Below are 7 films that contain lithium with their minimum direct gap, electron affinity and ionisation energy, as calculated using SIESTA with vdW-DF-C09. Prior to the calculations, each structure was relaxed with PBEsol.

| crystal | crystal structure | film | minimum direct gap (eV) | electron affinity (eV) | ionisation energy (eV) |
|---|---|---|---|---|---|
| Li6SbAs(10-10) | R-3m | 6.5 Å | 0.57 | 2.61 | 3.15 |
| RbLiSe(100) | P4/nmm | 11.4 Å | 2.24 | 1.63 | 3.80 |
| Li4TaAlO6(010) | Amm2 | 15.5 Å | 3.41 | 2.03 | 5.17 |
| Li3Al2GaO6(010) | C2/m | 4.3 Å | 2.40 | 3.10 | 5.50 |
| LiHC2O2(010) | P-1 | 4.7 Å | 2.94 | 3.35 | 6.13 |
| LiIO3(10-10) | P6_3 | 14.0 Å | 3.47 | 2.91 | 6.36 |
| LiTaO3(11-20) | R3c | 7.7 Å | 3.05 | 3.99 | 7.03 |

Of all entries, LiTaO3(11-20) has the largest electron affinity at 3.99 eV, while RbLiSe(100) has the smallest at 1.63 eV. As a general tendency, a larger electron affinity goes with a higher ionisation energy in this table. Compare Li6SbAs(10-10) with RbLiSe(100). The electron affinity of Li6SbAs(10-10) is larger (2.61 eV against 1.63 eV), yet its ionisation energy (3.15 eV) is lower than that of RbLiSe(100) (3.80 eV).